### Table of lattice parameters a for crystals with the fluorite structure that contain hydrogen

Calculations with PBE in VASP give the lattice parameters a of the 8 crystals with the fluorite structure that contain hydrogen shown in the table. The mean atomic mass is not a calculated result but follows from the chemical formula.

```
crystal  mean atomic mass (u)  a (Å)
SnH2                     40.2   5.33
CdH2                     38.1   5.11
LuH2                     59.0   5.03
GeH2                     24.9   4.87
GaH2                     23.9   4.82
MgH2                      8.8   4.75
VH2                      17.7   4.21
BeH2                      3.7   3.95
```

Mean atomic mass and lattice parameter a tend to rise together, a higher mean atomic mass mostly going with a larger lattice parameter a. LuH2 departs from this: its mean atomic mass is higher than that of SnH2 (59.0 u against 40.2 u), yet its lattice parameter a is smaller (5.03 Å against 5.33 Å). The largest lattice parameter a, 5.33 Å, belongs to SnH2, the smallest, 3.95 Å, to BeH2.